### Calculation record: heat capacity at 300 K, elastic constant C13, linear thermal expansion coefficient at 300 K and Grüneisen parameter of elemental crystals

This table contains 6 elemental crystals. For each, the heat capacity at 300 K, elastic constant C13, linear thermal expansion coefficient at 300 K and Grüneisen parameter were calculated with PBE in VASP 6.6.1.

| crystal | structure | isobaric heat capacity at 300 K (J/(K·mol of atoms)) | C13 (GPa) | linear thermal expansion at 300 K (×10⁻⁶/K) | Grüneisen parameter at 300 K |
|---|---|---|---|---|---|
| Os | hcp | 24.4 | 226.26 | 5 | 2.229 |
| Zr | hcp | 25.1 | 66.05 | 7 | 1.031 |
| Li | hcp | 23.6 | 4.78 | 37 | 0.824 |
| Hf | hcp | 25.2 | 68.61 | 7 | 1.242 |
| Pt | fcc | 26.0 | 220.44 | 10 | 2.644 |
| Ir | fcc | 25.1 | 232.63 | 7 | 2.529 |

Ir shows the highest elastic constant C13 in the table, 232.63 GPa. The lowest elastic constant C13, 4.78 GPa, belongs to Li. Across the table, the elastic constant C13 mostly increases with the Grüneisen parameter. Compared with Os, Pt has a larger Grüneisen parameter (2.644 against 2.229) but an elastic constant C13 that is lower (220.44 GPa against 226.26 GPa). This pair runs against the tendency.